For 10 crystals that contain zirconium, the volume per atom and formation energy below were computed with MACE-MPA-0 using MACE.

| crystal | structure | volume per atom (Å³) | formation energy (eV/atom) |
|---|---|---|---|
| Zr3Si | P4_2/n | 20.47 | -0.5616 |
| ZrIr | CsCl type | 18.30 | -0.7639 |
| ZrNi2Si2 | I4/mmm | 13.75 | -0.8283 |
| ZrHfN2O | Cm | 12.27 | -2.1912 |
| Ba2ZrNb3Pb2O12 | I4mm | 14.42 | -2.6015 |
| SrMgZrSnO6 | I-4 | 13.12 | -2.6624 |
| Zr2SiGeO8 | C2 | 24.82 | -2.7869 |
| ZrSiO4 | P-3m1 | 23.17 | -2.9311 |
| ZrSi3O8 | C2 | 18.24 | -2.9994 |
| ZrSiO4 | P2_1/m | 11.07 | -3.0799 |

At the extremes of volume per atom stand Zr2SiGeO8 with 24.82 Å³ and ZrSiO4 (P2_1/m) with 11.07 Å³. No clear link between formation energy and volume per atom appears in these values.